# Volume per atom and density of states near the Fermi level for a set of crystals of two elements

The data set covers 8 crystals of two elements. For each of them the table gives the volume per atom and density of states near the Fermi level, calculated with vdW-DF-C09 in SIESTA 5.4.2.

| crystal | structure | volume per atom (Å³) | DOS within 0.2 eV of the Fermi level (states/eV per atom) |
|---|---|---|---|
| MoP | WC type | 14.349 | 0.38 |
| TiAu | P4/nmm | 16.559 | 0.51 |
| Cu3Se2 | P-42_1m | 17.430 | 0.84 |
| ScAu4 | I4/m | 17.441 | 0.28 |
| SnO | P4/nmm | 17.703 | 0.03 |
| CaPd2 | cubic Laves | 18.215 | 0.53 |
| CaSi2 | fluorite | 23.668 | 0.42 |
| LiBi | P4/mmm | 23.689 | 0.33 |

Across this table, the density of states near the Fermi level shows no clear dependence on the volume per atom. Of all the crystals here, Cu3Se2 has the highest density of states near the Fermi level (0.84 states/eV per atom) and SnO the lowest density of states near the Fermi level (0.03 states/eV per atom). Cu3Se2 and ScAu4 show how far apart the density of states near the Fermi level can be at nearly equal volume per atom: 17.430 Å³ and 17.441 Å³ for the volume per atom, 0.84 states/eV per atom and 0.28 states/eV per atom for the density of states near the Fermi level.